### Crystals of space group P4/mmm compared by elastic constant C13 and density

The table below lists the calculated elastic constant C13 and density of 7 crystals of space group P4/mmm. All values were obtained with PET-OMat-S in UPET 0.3.1.

```
crystal     C13 (GPa)  density (g/cm³)
Sc3AlCu2         70.9              4.5
Cs2ZnPbBr6        9.9              4.5
Sr2FeOsO6       104.4              6.8
MgCuSbBr         23.6              5.2
V2FeRu          172.9              8.4
SrLi2PbH6        20.8              4.8
Ba2NbInO6        76.4              6.4
```

There is a general tendency for the density to be higher in crystals whose elastic constant C13 is higher. An exception is found in Sc3AlCu2 and SrLi2PbH6. The elastic constant C13 is 70.9 GPa for Sc3AlCu2 and 20.8 GPa for SrLi2PbH6, so Sc3AlCu2 has the higher elastic constant C13, while its density, 4.5 g/cm³, is lower than that of SrLi2PbH6, 4.8 g/cm³.